## Results for crystals of three elements: transverse speed of sound and elastic constant C44

We look at 10 crystals of three elements in this table. The transverse speed of sound and elastic constant C44 were calculated with PET-OMat-S, using UPET. The column for mean atomic mass needs no calculation. The formula gives it directly.

```
crystal       structure  mean atomic mass (u)  transverse speed of sound (km/s)  C44 (GPa)
HfGe2Sn           P-4m2                 110.6                              1.03        4.3
InCu2Au          P4/mmm                 109.7                              1.60       48.6
In3NiPd            P3m1                 101.9                              2.10       42.0
LiHgAs     half-Heusler                  94.2                              1.71       25.2
TiTaCo2          P4/mmm                  86.7                              2.40       70.6
In5As2P3          I-4m2                  81.7                              2.43       38.3
MgSnSe3             R-3                  76.0                              1.99       16.3
Cr3Mo3Ge2           R32                  73.6                              3.43      110.7
TaNb3N4           P-6m2                  64.5                              4.24      180.4
NbGe2B             P3m1                  62.2                              2.33       30.0
```

Crystals with a higher transverse speed of sound tend to have a higher elastic constant C44 as well. Compare NbGe2B with InCu2Au. The transverse speed of sound is 2.33 km/s for NbGe2B and 1.60 km/s for InCu2Au. By the tendency, you would expect the opposite of what we find: the elastic constant C44 of NbGe2B is lower, 30.0 GPa against 48.6 GPa.